# Crystals of space group P2/m: calculated volume per atom, bulk modulus and shear modulus

We calculated the volume per atom, bulk modulus and shear modulus of 10 crystals of space group P2/m with PET-OMat-S, using UPET 0.3.1, and collect the results in the table below. The mean atomic mass is determined by the composition and is therefore not an outcome of the calculations.

```
crystal       volume per atom (Å³)  bulk modulus (GPa)  shear modulus (GPa)  mean atomic mass (u)
LuScBiP                     23.944               71.61                   23                   115
CoNiCuAgSn4                 19.264               85.09                   25                    95
Cd2Au3Pd2Si3                17.980              104.33                   20                   111
Ag2Au3Pd2Si3                17.245              113.82                   23                   110
TiTaRu2Si4                  14.614              174.29                   90                    68
MnFe2CoPt2                  13.513              188.28                   59                   103
ZnCo3F8                     12.134               97.20                   35                    33
Fe7Co5Ni2                   11.464              165.91                   49                    57
HfV3O8                      10.929              216.67                  108                    38
HfCr2AlN4                    9.525              256.36                  161                    46
```

The highest bulk modulus in the table belongs to HfCr2AlN4 (256.36 GPa) and the lowest bulk modulus to LuScBiP (71.61 GPa). In general, the shear modulus increases with the bulk modulus, so that a higher bulk modulus mostly goes along with a higher shear modulus. For Cd2Au3Pd2Si3 and CoNiCuAgSn4 the trend is reversed: Cd2Au3Pd2Si3 has the higher bulk modulus of the two (104.33 GPa against 85.09 GPa), while its shear modulus is lower (20 GPa against 25 GPa).